In this experiment the minimum direct gap and ionisation energy of 10 films with (001) faces were computed with PBE, and GPAW 26.7.0 was used for all runs. The table collects the results. All calculations start from structures that were relaxed earlier with PBEsol.

```
crystal         crystal structure                     film  minimum direct gap (eV)  ionisation energy (eV)
Ta2SbN5(001)                    –  10 Å, Sb at the surface                    0.657                   4.993
SiGeO4(001)                  P2_1                    7.0 Å                    3.023                   8.060
HfTiO4(001)                  P2/c                    7.6 Å                    2.182                   5.997
AgAsO2(001)                    C2                   12.6 Å                    2.378                   5.056
K2MgH2F2(001)              I4/mmm                   19.9 Å                    3.663                   4.276
Hf2SeO3(001)                    –  10 Å, Se at the surface                    2.041                   6.178
SiO2(001)                P4_12_12                    5.3 Å                    3.553                   7.656
Zr3Sn2O10(001)                  –   8 Å, Sn at the surface                    1.531                   6.055
TiO2(001)                I4_1/amd                   11.9 Å                    1.835                   6.156
Ti2SeO3(001)                    –   9 Å, Se at the surface                    1.893                   6.639
```

For this set of crystals, knowing the ionisation energy says little about the minimum direct gap. The largest minimum direct gap in this set belongs to K2MgH2F2(001) (3.663 eV) and the smallest to Ta2SbN5(001) (0.657 eV).